**Crystals that contain bromine, calculated band gaps**

The table lists band gaps for 12 crystals that contain bromine, calculated with PBE0 in PySCF. All crystal structures had first been relaxed with PBEsol. The mean atomic mass is derived from the formula alone.

```json
[
  {"crystal": "Cs2BrCl (Heusler)", "band gap (eV)": 6.965, "mean atomic mass (u)": 95},
  {"crystal": "CsBr (rock salt)", "band gap (eV)": 6.478, "mean atomic mass (u)": 106},
  {"crystal": "CsK3Br4 (Pm-3m)", "band gap (eV)": 6.133, "mean atomic mass (u)": 71},
  {"crystal": "K2PtBr4 (P4/mmm)", "band gap (eV)": 3.553, "mean atomic mass (u)": 85},
  {"crystal": "CsBr (CsCl type)", "band gap (eV)": 6.590, "mean atomic mass (u)": 106},
  {"crystal": "LiBr (rock salt)", "band gap (eV)": 6.989, "mean atomic mass (u)": 43},
  {"crystal": "AuBr (zinc blende)", "band gap (eV)": 0.000, "mean atomic mass (u)": 138},
  {"crystal": "Cu4BrCl3 (P3m1)", "band gap (eV)": 2.288, "mean atomic mass (u)": 55},
  {"crystal": "K2AgBr3 (P-3m1)", "band gap (eV)": 4.130, "mean atomic mass (u)": 71},
  {"crystal": "NaBr (rock salt)", "band gap (eV)": 6.029, "mean atomic mass (u)": 51},
  {"crystal": "K2PdBr4 (P4/mmm)", "band gap (eV)": 3.255, "mean atomic mass (u)": 72},
  {"crystal": "KBr (rock salt)", "band gap (eV)": 6.512, "mean atomic mass (u)": 60}
]
```

In this table, band gap and mean atomic mass show no clear relation. Averaged over the 4 crystals that contain caesium, the band gap is 6.542 eV. Over the remaining crystals it is 4.095 eV. Band gap ranges from 0.000 eV for AuBr to 6.989 eV for LiBr. Replacing one element by its heavier group neighbours gives no steady trend in band gap: LiBr 6.989 eV, NaBr 6.029 eV, KBr 6.512 eV.